Calculated values of band gaps for crystals that contain oxygen

For 10 crystals that contain oxygen, the band gaps were calculated with PBEsol, using SIESTA, and are given in the following table. The geometries on which these values rest were obtained by relaxation with PBE. The column of mean atomic masses does not derive from the calculations. It follows from the composition given by the formula.

```
crystal                    band gap (eV)  mean atomic mass (u)
SiO2 (P6_222)                       5.54                 20.03
Na3NbO8 (I-42m)                     2.65                 24.16
Si2GeO6 (C222)                      4.33                 24.98
Si3SnO8 (Cmmm)                      2.85                 27.58
AlGaO3 (cubic perovskite)           0.00                 28.94
Zr3TiO8 (P-4m2)                     2.27                 37.46
HfSi2SnO8 (Cmm2)                    2.17                 40.11
La4CuPdO8 (C2/m)                    0.00                 60.97
MgSnBi2O6 (Cm)                      2.43                 65.70
LiPb2BiO6 (P4/mmm)                  0.00                 72.63
```

A larger band gap goes, as a rule, with a lower mean atomic mass. An exception is MgSnBi2O6 compared with AlGaO3. Although MgSnBi2O6 has the larger band gap, 2.43 eV against 0.00 eV, its mean atomic mass of 65.70 u is higher than the 28.94 u of AlGaO3. The 4 crystals that contain silicon have a mean band gap of 3.72 eV. For the remaining crystals the mean is 1.23 eV.